Crystals of two elements compared by band gaps

Listed are 17 crystals of two elements together with their band gaps. The values were calculated in the unnamed code with PBEsol+SOC. The mean atomic mass in the table is not a result of the calculations but follows directly from the chemical formula.

| crystal | band gap (eV) | mean atomic mass (u) |
|---|---|---|
| In2Pt (antifluorite) | 0.00 | 142 |
| Ir2P (antifluorite) | 0.00 | 138 |
| Bi2Se3 (R-3m) | 0.31 | 131 |
| InTe (rock salt) | 0.00 | 121 |
| PtAs2 (pyrite) | 0.27 | 115 |
| InSe (R3m) | 0.32 | 97 |
| GaSb (zinc blende) | 0.00 | 96 |
| LaBr3 (P6_3/m) | 2.92 | 95 |
| Ta3N5 (Cmcm) | 1.14 | 77 |
| GaAs (wurtzite) | 0.29 | 72 |
| GaAs (zinc blende) | 0.33 | 72 |
| K2Te (antifluorite) | 1.95 | 69 |
| TiAs (P4/mmm) | 0.00 | 61 |
| KBr (rock salt) | 4.12 | 60 |
| BaS3 (P-42_1m) | 1.33 | 58 |
| MgSe (rock salt) | 1.63 | 52 |
| Li2Te (antifluorite) | 2.07 | 47 |

For most pairs of crystals in the table, the one with the larger band gap has the lower mean atomic mass. The tendency does not hold for InSe and TiAs. With a band gap of 0.32 eV, InSe exceeds TiAs (0.00 eV) in this respect, but its mean atomic mass of 97 u is higher than that of TiAs, which is 61 u. For the subset of 3 crystals that contain indium, the average band gap amounts to 0.11 eV, whereas the other crystals give an average of 1.17 eV.